Table: surface energy and mean nearest-neighbour distance for films with (101) faces that contain oxygen

The table lists 7 films with (101) faces that contain oxygen. For each, the surface energy and mean nearest-neighbour distance come from SevenNet-l3i5 calculations run in SevenNet.

| crystal | crystal structure | film | surface energy (J/m²) | mean nearest-neighbour distance (Å) |
|---|---|---|---|---|
| Bi2TeO2(101) | I4/mmm | 3.8 Å | 0.310 | 2.3685 |
| La2TeO2(101) | I4/mmm | 3.9 Å | 0.574 | 2.4377 |
| CuO(101) | P4_2/mmc | 10.2 Å | 0.604 | 1.8907 |
| Ca3Cu2Cl2O4(101) | I4/mmm | 11.4 Å | 0.747 | 2.2325 |
| Ba3In2O6(101) | I4/mmm | 12.4 Å | 0.584 | 2.2752 |
| TiO2(101) | P4_2/mnm | 5.0 Å | 0.734 | 1.8088 |
| SnO2(101) | rutile | 5.3 Å | 1.299 | 2.0202 |

On the whole, the mean nearest-neighbour distance is smaller where the surface energy is higher. Ca3Cu2Cl2O4(101) and CuO(101) go against this. The surface energy of Ca3Cu2Cl2O4(101) is higher (0.747 J/m² against 0.604 J/m²), but its mean nearest-neighbour distance is larger (2.2325 Å against 1.8907 Å). The mean nearest-neighbour distance is largest for La2TeO2(101) (2.4377 Å) and smallest for TiO2(101) (1.8088 Å).